## The distance to the site's neighbours and change in volume per atom of point defects in crystals that contain gallium

The table below lists the distance to the site's neighbours and change in volume per atom of 8 point defects in crystals that contain gallium, all calculated with SevenNet-0 in SevenNet.

```
crystal     crystal structure                                                             defect  mean distance to neighbours (Å)  change in volume (%)
GaSb              zinc blende                                         Ca-doped, cell of 32 atoms                            3.048                  2.39
GaIn2P3                  P3m1                                                           16.7% Si                            2.520                  1.47
Al4GaAs5                   Cm                                         Cd-doped, cell of 50 atoms                            2.628                  0.99
Al2Ga3P4N                 R3m                                                              25% S                            2.510                  0.89
Ga2Te5                   I4/m                                                           6.25% Zn                            2.709                 −0.07
AlGa2In2P5                R3m                                         Hf-doped, cell of 30 atoms                            2.489                 −0.17
Ga3AlAs4                P-4m2  Si-doped, +1% biaxial strain in the (001) plane, cell of 32 atoms                            2.440                 −0.31
Li2GaPTe               P4/mmm                                                           12.5% Si                            2.377                 −0.39
```

Looking down the change in volume per atom column, the largest value belongs to Ca-doped GaSb (2.39 %) and the smallest to Li2GaPTe with 12.5% Si (−0.39 %). If you sort the crystals by change in volume per atom, the distance to the site's neighbours generally climbs along with it, if not at every single step. Not every crystal fits, though. GaIn2P3 with 16.7% Si has a larger change in volume per atom than Ga2Te5 with 6.25% Zn (1.47 % against −0.07 %), yet a smaller distance to the site's neighbours (2.520 Å against 2.709 Å).